# Films with (110) faces that contain arsenic: calculated ionisation energy, mean nearest-neighbour distance and minimum direct gap

The table lists the ionisation energy, mean nearest-neighbour distance and minimum direct gap of 8 films with (110) faces that contain arsenic, calculated with LDA in CP2K.

| crystal | crystal structure | film | ionisation energy (eV) | mean nearest-neighbour distance (Å) | minimum direct gap (eV) |
|---|---|---|---|---|---|
| In2SbAs(110) | I-42d | 6.7 Å | 4.8 | 2.658 | 0.46 |
| InAs(110) | zinc blende | 8.6 Å | 5.0 | 2.603 | 0.82 |
| ZnGeAs2(110) | – | 8 Å, As at the surface | 4.9 | 2.382 | 0.87 |
| Zn2Ge2As3P(110) | – | 8 Å, P at the surface | 5.1 | 2.340 | 0.89 |
| CdGeAs2(110) | I-42d | 4.2 Å | 5.4 | 2.395 | 1.02 |
| Ga3AsN2(110) | Cmc2_1 | 10.3 Å | 5.6 | 2.002 | 1.39 |
| BAs(110) | zinc blende | 6.8 Å | 5.4 | 2.002 | 1.59 |
| ScAsO4(110) | I4_1/amd | 9.5 Å | 8.1 | 1.760 | 3.40 |

Where the ionisation energy is higher, the minimum direct gap is usually larger too. Compared with ZnGeAs2(110), InAs(110) has a higher ionisation energy (5.0 eV against 4.9 eV) but a smaller minimum direct gap (0.82 eV against 0.87 eV), contrary to the trend. Values of the minimum direct gap lie between 0.46 eV, for In2SbAs(110), and 3.40 eV, for ScAsO4(110).